# Maximum atomic spin moment and maximum gap near the Fermi level of point defects in crystals that contain cadmium

The table lists maximum atomic spin moment and maximum gap near the Fermi level for 7 point defects in crystals that contain cadmium. All values were calculated with LDA in SIESTA 5.4.2. Relaxation of the structures was done earlier, with PBEsol.

```
crystal	crystal structure	defect	max. spin moment of an atom (μB)	max. gap near the Fermi level (eV)
Ga2CdSe4	I-4	Cd vacancy, +3% biaxial strain in the (001) plane, cell of 34 atoms	0.00	1.271
Al2CdSe4	spinel	3.12% As	0.26	1.173
ZnIn4CdO8	F-43m	In vacancy, cell of 27 atoms	0.49	0.872
MnCdTe2	Cm	Te vacancy (next to 3 Cd and 1 Mn), cell of 31 atoms	4.54	0.497
CdPtF6	R-3	F vacancy, cell of 31 atoms	0.68	0.707
CdAs2O6	P-31m	As vacancy, cell of 26 atoms	0.62	1.195
CdSO4	Pmn2_1	S-on-Cd antisite, cell of 24 atoms	1.27	1.052
```

There is a tendency here. Crystals with a larger maximum atomic spin moment usually have a smaller maximum gap near the Fermi level. Compare the As vacancy in CdAs2O6 with Al2CdSe4 with 3.12% As. The As vacancy in CdAs2O6 has the larger maximum atomic spin moment (0.62 μB against 0.26 μB), but its maximum gap near the Fermi level is larger (1.195 eV against 1.173 eV). The largest maximum gap near the Fermi level is that of the Cd vacancy in Ga2CdSe4, at 1.271 eV. The smallest maximum gap near the Fermi level is that of the Te vacancy in MnCdTe2, at 0.497 eV.